**Defect formation energy, outward shift of the neighbours and maximum shift of a host atom of point defects in crystals that contain niobium**

Below are 11 point defects in crystals that contain niobium with their defect formation energy, outward shift of the neighbours and maximum shift of a host atom, all computed with r2SCAN using the unnamed code.

| crystal | crystal structure | defect | defect formation energy (eV) | mean outward shift of neighbours (Å) | max. shift of a host atom (Å) |
|---|---|---|---|---|---|
| HfNbW2O8 | P2/m | O vacancy (next to 2 Nb and 1 W), cell of 23 atoms | 5.6 | −0.361 | 0.533 |
| Ta7Nb9 | Pm-3m | Nb vacancy (next to 1 Nb and 7 Ta), cell of 31 atoms | 3.1 | −0.142 | 0.148 |
| NbAl6W | P4/mmm | Al vacancy (next to 8 Al, 2 Nb and 2 W), cell of 31 atoms | 1.1 | −0.054 | 0.134 |
| Nb3Sn | Pm-3n | Nb-on-Sn antisite, cell of 32 atoms | 0.7 | −0.023 | 0.028 |
| Ti5Nb | P6/mmm | Ti-on-Nb antisite, cell of 36 atoms | 0.0 | 0.002 | 0.013 |
| Nb4C3 | R-3m | Nb vacancy (3-fold site), cell of 27 atoms | 4.0 | 0.018 | 0.138 |
| Ta2NbC3 | P-3m1 | C vacancy (next to 6 Ta), cell of 23 atoms | 0.9 | 0.021 | 0.039 |
| ScNbB2 | Pmn2_1 | Nb vacancy, cell of 31 atoms | 4.4 | 0.024 | 0.169 |
| TaNbO5 | Pm | O vacancy (next to 2 Ta), cell of 27 atoms | 5.7 | 0.069 | 0.313 |
| NbMoN2 | P-6m2 | Nb vacancy, cell of 47 atoms | 0.3 | 0.082 | 0.086 |
| Lu4NbAlO10 | Cc | O vacancy (site 5 of 10), cell of 31 atoms | 6.6 | 0.087 | 0.921 |

Sorting by maximum shift of a host atom roughly sorts by defect formation energy as well, with higher defect formation energies mostly among crystals of larger maximum shift of a host atom. Not every pair fits. Although the maximum shift of a host atom of the O vacancy in HfNbW2O8 is larger than that of the O vacancy in TaNbO5 (0.533 Å, 0.313 Å), its defect formation energy, 5.6 eV, is lower than the 5.7 eV of the O vacancy in TaNbO5. The 3 crystals that contain oxygen have a mean maximum shift of a host atom of 0.589 Å, the others one of 0.094 Å. The defects are neutral, and their energies are for atoms exchanged with the pure elements.